**Worked example with crystals that contain phosphorus: shear modulus, elastic constant C13, bulk modulus and elastic constant C11**

In this example, the unnamed code and LDA were used to calculate the shear modulus, elastic constant C13, bulk modulus and elastic constant C11 for 15 crystals that contain phosphorus, and the results are collected in the table below.

```
crystal     structure  shear modulus (GPa)  C13 (GPa)  bulk modulus (GPa)  C11 (GPa)
Li3PSe4         I-42m                    9       30.0               32.46      44.16
InPS4             I-4                   14       25.7               27.46      44.25
BiPS4             I-4                    9       30.1               37.21      63.90
ZrPI             P3m1                   25        8.6               34.47      99.93
ZrPCl            P3m1                   22        8.6               33.99     112.63
InP          wurtzite                   33       39.5               71.11     119.41
ScPO4             I-4                   16       91.0               97.67     123.15
AlGa4In3P8        R3m                   44       44.1               81.13     145.38
Al2AsP           P3m1                   44       43.9               82.45     150.04
Al2AsP            R3m                   44       43.9               82.44     150.19
Al3AsP2          P3m1                   45       45.5               84.93     154.07
Ga2AsP           P3m1                   51       38.8               81.80     157.96
Ga2AsP            R3m                   51       38.8               81.84     158.02
TaP             P-62m                   58      137.4              177.38     220.82
B2PN            P-6m2                   48        1.6               96.06     475.03
```

As a general pattern, the elastic constant C11 tends to be higher where the shear modulus is higher. Some crystals may not follow it. Exceptions do occur, such as ZrPI compared with ScPO4. With 25 GPa against 16 GPa, ZrPI has the higher shear modulus, but its elastic constant C11 (99.93 GPa) is lower than that of ScPO4 (123.15 GPa). If we average separately, the 5 crystals that contain arsenic reach a mean shear modulus of 47 GPa, and the rest reach 28 GPa.